Point defects in crystals that contain aluminium: distance to the site's neighbours and change in volume per atom

For 10 point defects in crystals that contain aluminium the distance to the site's neighbours and change in volume per atom were computed with PBEsol, using VASP 6.6.1, and the results are listed below.

| crystal | crystal structure | defect | mean distance to neighbours (Å) | change in volume (%) |
|---|---|---|---|---|
| Na2LiAlH6 | Fm-3m | Zn-doped, cell of 40 atoms | 1.87 | 2.55 |
| AlW3C2 | P6_3/mmc | 16.7% Cr | 1.91 | -2.84 |
| AlN | zinc blende | P-doped, cell of 54 atoms | 2.18 | 2.81 |
| Y3Al2InN6 | P31m | 8.33% O | 2.19 | 0.10 |
| Ti4AlN3 | P6_3/mmc | 5.56% Cl | 2.38 | 2.51 |
| AlInP2 | I-42d | Zn-doped, cell of 32 atoms | 2.38 | -1.52 |
| AlIn5As2P4 | P3m1 | Si-doped, cell of 48 atoms | 2.55 | -0.21 |
| Al2In2AsN3 | Pm | Te-doped, cell of 32 atoms | 2.64 | 2.32 |
| Al7Co | P2/m | 3.57% Ge | 2.85 | 0.11 |
| AlCuAg | Imm2 | 11.1% Cd | 2.86 | 1.65 |

For these crystals, knowing the change in volume per atom does not help much in guessing the distance to the site's neighbours. AlCuAg with 11.1% Cd has the largest distance to the site's neighbours, at 2.86 Å, while Zn-doped Na2LiAlH6 has the smallest, at 1.87 Å. Zn-doped Na2LiAlH6 and Ti4AlN3 with 5.56% Cl almost match in change in volume per atom (2.55 %, 2.51 %), and still the distance to the site's neighbours separates them clearly (1.87 Å, 2.38 Å).